Calculations with LDA, run in SIESTA, provide the band gap, ionisation energy and electron affinity of the 9 films that contain selenium listed below. The atomic positions and cell shapes had been optimized beforehand with PBEsol.

```
crystal          crystal structure   film  band gap (eV)  ionisation energy (eV)  electron affinity (eV)
ZnCdSeS(11-20)                P3m1  4.0 Å           2.80                     6.2                    3.43
ZnCd3Se2S2(010)                 Cm  8.3 Å           1.94                     6.1                    4.15
Ga2SeS(100)                 Pmn2_1  7.5 Å           1.26                     5.8                    4.57
Ag2Se(100)              P2_12_12_1  4.5 Å           1.38                     5.8                    4.38
InAgSeS(11-20)                 R3m  7.7 Å           1.08                     5.6                    4.55
Mg2SeS(010)                   Pmmn  5.3 Å           2.37                     5.4                    3.06
Sn5Se4S(11-20)                R-3m  4.2 Å           1.16                     4.9                    3.79
GeSnSeS(11-20)                 R3m  4.0 Å           1.03                     4.9                    3.91
Sb4Te5Se(010)                   Cm  4.2 Å           1.20                     4.9                    3.70
```

A higher ionisation energy is usually accompanied by a larger band gap in this table. Not every pair follows the trend. Ga2SeS(100), whose ionisation energy is higher than that of Mg2SeS(010) (5.8 eV versus 5.4 eV), has a band gap of 1.26 eV, which is smaller than the 2.37 eV found for Mg2SeS(010). Similarly, whereas InAgSeS(11-20) has a higher ionisation energy than Sb4Te5Se(010) (5.6 eV and 4.9 eV respectively), the band gap of InAgSeS(11-20) is smaller than that of Sb4Te5Se(010), with values of 1.08 eV and 1.20 eV. The extremes of the band gap in this set are ZnCdSeS(11-20), at 2.80 eV, and GeSnSeS(11-20), at 1.03 eV, the former being the largest and the latter the smallest.